**Crystals of three elements compared by density and maximum zone-centre phonon frequency without LO shift**

For 10 crystals of three elements we tabulate the density and maximum zone-centre phonon frequency without LO shift. These are computed results, obtained with MACE-MPA-0+D3(BJ) using MACE 0.3.16. Bear in mind that the mean atomic mass is a property of the formula alone and not an output of the calculations.

```
crystal,structure,density (g/cm³),"max. phonon at Γ, no LO shift (cm⁻¹)",mean atomic mass (u)
NaSbO3,P4/mbm,5.486,775.3,39
Al2SeS,P-3m1,2.962,423.0,41
YGa4N5,Immm,6.842,622.3,44
GeSn3O8,Cmmm,6.630,742.9,46
LaSc3S6,Imm2,3.546,377.5,47
TiBr2F2,Cmmm,3.235,352.9,49
GeSnS4,P-42_1m,4.157,345.7,53
Ga3Sb2As,I-4m2,5.472,235.0,88
In4Se3S,Cm,5.143,268.9,91
Bi2TeS2,I4_1md,6.377,307.1,122
```

The maximum zone-centre phonon frequency without LO shift and the mean atomic mass tend to move in opposite directions: a higher maximum zone-centre phonon frequency without LO shift mostly goes with a lower mean atomic mass. Compare GeSn3O8 with Al2SeS. The maximum zone-centre phonon frequency without LO shift is 742.9 cm⁻¹ for GeSn3O8 and 423.0 cm⁻¹ for Al2SeS, so GeSn3O8 has the higher maximum zone-centre phonon frequency without LO shift, but its mean atomic mass is higher: 46 u against 41 u. The 5 crystals that contain sulfur have a mean maximum zone-centre phonon frequency without LO shift of 344.4 cm⁻¹, the others a mean of 545.7 cm⁻¹. The highest maximum zone-centre phonon frequency without LO shift in the table belongs to NaSbO3, at 775.3 cm⁻¹, and the lowest to Ga3Sb2As, at 235.0 cm⁻¹.